Results for point defects in crystals that contain cadmium: maximum atomic spin moment, distance to the site's neighbours and change in volume per atom

For 9 point defects in crystals that contain cadmium we calculated the maximum atomic spin moment, distance to the site's neighbours and change in volume per atom with PBEsol in the unnamed code, and the results are in the table below.

| crystal | crystal structure | defect | max. spin moment of an atom (μB) | mean distance to neighbours (Å) | change in volume (%) |
|---|---|---|---|---|---|
| CdSO4 | Pmn2_1 | P-doped, cell of 24 atoms | 0.33 | 2.1112 | 7.067 |
| Mg3Zn2CdO6 | P31m | Cu-doped, cell of 36 atoms | 0.57 | 1.9687 | -0.135 |
| Mn3Cd2Te5 | R3m | Bi-doped, cell of 30 atoms | 4.30 | 3.0717 | 0.785 |
| CdS | wurtzite | 25% Ti | 1.38 | 2.4214 | -3.731 |
| MgZn4Cd3O8 | Cm | 12.5% Cu | 0.57 | 1.9884 | -0.362 |
| MnCdTeSe | Cm | Bi-doped, cell of 32 atoms | 3.96 | 2.7757 | 1.417 |
| EuCd2As2 | P-3m1 | Ba-doped, cell of 30 atoms | 6.79 | 3.1786 | 2.001 |
| CdSe | wurtzite | Pd-doped, cell of 36 atoms | 0.73 | 2.4905 | -1.071 |
| CdTe | P3_121 | Mn-doped, cell of 24 atoms | 4.28 | 2.7159 | -1.169 |

There is a rough trend that the distance to the site's neighbours is larger where the maximum atomic spin moment is larger. The trend breaks for Cu-doped Mg3Zn2CdO6 and P-doped CdSO4. Cu-doped Mg3Zn2CdO6 has a maximum atomic spin moment of 0.57 μB and P-doped CdSO4 one of 0.33 μB, yet the distance to the site's neighbours is 1.9687 Å for Cu-doped Mg3Zn2CdO6 and 2.1112 Å for P-doped CdSO4, so smaller for Cu-doped Mg3Zn2CdO6. The 3 crystals that contain oxygen have a mean distance to the site's neighbours of 2.0228 Å, the others one of 2.7756 Å. Ba-doped EuCd2As2 comes out with the largest distance to the site's neighbours, at 3.1786 Å, while Cu-doped Mg3Zn2CdO6 has the smallest distance to the site's neighbours, at 1.9687 Å.